Results for bulk modulus, Debye temperature, net spin moment per atom and mean nearest-neighbour distance of crystals that contain germanium

This table contains 10 crystals that contain germanium. Their bulk modulus, Debye temperature, net spin moment per atom and mean nearest-neighbour distance were computed in the unnamed plane-wave code with PBEsol.

```
crystal             bulk modulus (GPa)  elastic Debye temperature (K)  net moment per atom (μB)  mean nearest-neighbour distance (Å)
Co3Ge2 (P-6m2)                     190                          423.1                       0.4                                2.304
FeGe2 (P4/mmm)                     141                          445.2                       0.0                                2.457
AlFe6Ge2 (P-62m)                   171                          342.4                       1.3                                2.429
MnInGe (P4/nmm)                     92                          324.7                       0.7                                2.581
Mn3CdGe2 (P6/mmm)                  109                          381.3                       1.1                                2.488
SrCoGe2O6 (C2/c)                   108                          414.2                       0.3                                1.856
Fe6Ge2C (P-62m)                    220                          465.9                       1.3                                2.232
VRuGe2 (Heusler)                   183                          268.5                       0.6                                2.626
Mn3Fe6Si2Ge (Immm)                 257                          466.6                       0.8                                2.382
MnCo2Ge (Heusler)                  226                          503.0                       1.2                                2.448
```

The highest Debye temperature in the table is found for MnCo2Ge (503.0 K), the lowest for VRuGe2 (268.5 K). Where the bulk modulus is higher, the Debye temperature is mostly higher too. An exception is found in VRuGe2 and SrCoGe2O6: the bulk modulus of VRuGe2 is higher (183 GPa against 108 GPa), yet its Debye temperature is lower (268.5 K against 414.2 K).